## Volume per atom, density and minimum direct gap of crystals that contain carbon

Below are 12 crystals that contain carbon. Their volume per atom, density and minimum direct gap were calculated using LDA as implemented in VASP. The mean atomic mass follows from the formula alone and needs no calculation.

```json
[
  {"crystal": "LiAlC2O6", "structure": "R-3", "volume per atom (Å³)": 8.287, "density (g/cm³)": 3.084, "mean atomic mass (u)": 15.4, "minimum direct gap (eV)": 5.2},
  {"crystal": "LiAlH2CO5", "structure": "Imma", "volume per atom (Å³)": 8.700, "density (g/cm³)": 2.442, "mean atomic mass (u)": 12.8, "minimum direct gap (eV)": 5.2},
  {"crystal": "BeCN2", "structure": "I-42d", "volume per atom (Å³)": 5.966, "density (g/cm³)": 3.412, "mean atomic mass (u)": 12.3, "minimum direct gap (eV)": 3.8},
  {"crystal": "SiC7", "structure": "P-43m", "volume per atom (Å³)": 6.707, "density (g/cm³)": 3.471, "mean atomic mass (u)": 14.0, "minimum direct gap (eV)": 2.8},
  {"crystal": "Mg2C", "structure": "antifluorite", "volume per atom (Å³)": 12.882, "density (g/cm³)": 2.605, "mean atomic mass (u)": 20.2, "minimum direct gap (eV)": 1.8},
  {"crystal": "SiC", "structure": "Pnnm", "volume per atom (Å³)": 10.678, "density (g/cm³)": 3.118, "mean atomic mass (u)": 20.0, "minimum direct gap (eV)": 1.7},
  {"crystal": "Si5SnC6", "structure": "C2", "volume per atom (Å³)": 11.009, "density (g/cm³)": 4.163, "mean atomic mass (u)": 27.6, "minimum direct gap (eV)": 1.5},
  {"crystal": "BaGeCO", "structure": "P3m1", "volume per atom (Å³)": 16.798, "density (g/cm³)": 5.881, "mean atomic mass (u)": 59.5, "minimum direct gap (eV)": 1.1},
  {"crystal": "ZrSiC2", "structure": "R3m", "volume per atom (Å³)": 12.952, "density (g/cm³)": 4.594, "mean atomic mass (u)": 35.8, "minimum direct gap (eV)": 0.9},
  {"crystal": "GeSnC6", "structure": "P-42m", "volume per atom (Å³)": 9.274, "density (g/cm³)": 5.895, "mean atomic mass (u)": 32.9, "minimum direct gap (eV)": 0.9},
  {"crystal": "Fe3RuC4", "structure": "R3", "volume per atom (Å³)": 8.583, "density (g/cm³)": 7.658, "mean atomic mass (u)": 39.6, "minimum direct gap (eV)": 0.5},
  {"crystal": "Si7C", "structure": "I-42m", "volume per atom (Å³)": 16.857, "density (g/cm³)": 2.569, "mean atomic mass (u)": 26.1, "minimum direct gap (eV)": 0.3}
]
```

Averaged over the 3 crystals that contain oxygen, the minimum direct gap is 3.8 eV. For the others it is 1.6 eV. The mean atomic mass generally runs against the minimum direct gap: where one is larger, the other is usually lower. Compare BaGeCO and Si7C: 1.1 eV against 0.3 eV for the minimum direct gap, but 59.5 u against 26.1 u for the mean atomic mass, so the mean atomic mass of BaGeCO is higher despite its larger minimum direct gap.